**Calculated Young's modulus, mean nearest-neighbour distance, Debye temperature and minimum optical phonon frequency for crystals of space group I4/mmm**

For 9 crystals of space group I4/mmm, the Young's modulus, mean nearest-neighbour distance, Debye temperature and minimum optical phonon frequency were calculated with PET-OMAD-S using UPET 0.3.1, and the results are given below.

```
crystal   Young's modulus (GPa)  mean nearest-neighbour distance (Å)  elastic Debye temperature (K)  min. optical phonon at Γ (cm⁻¹)
CaRu2P2                   195.5                               2.4773                            465                            163.6
SrCu2Se2                   64.3                               2.6262                            242                             80.7
BaRh2P2                   124.8                               2.5356                            329                             87.3
YAu2                      115.9                               2.9761                            223                             81.0
Sr2HgH6                    51.0                               2.1436                            268                           −292.1
Zr2TaC3                   389.9                               2.2499                            599                            152.6
SrAl2Ag2                   59.3                               2.7801                            241                             64.1
Al2In                      30.6                               2.8870                            189                             35.3
TaAs2                     211.3                               2.7360                            357                            136.3
```

YAu2 had the largest mean nearest-neighbour distance in the table (2.9761 Å), and Sr2HgH6 had the smallest mean nearest-neighbour distance (2.1436 Å). Crystals with a higher Debye temperature mostly had a smaller mean nearest-neighbour distance. CaRu2P2 and Sr2HgH6 did not follow this tendency. CaRu2P2 had the higher Debye temperature of the two (465 K against 268 K), but its mean nearest-neighbour distance of 2.4773 Å was larger than the 2.1436 Å of Sr2HgH6. A negative value in the phonon table stood for an imaginary frequency. This was read as a sign that the structure was not stable in the given form.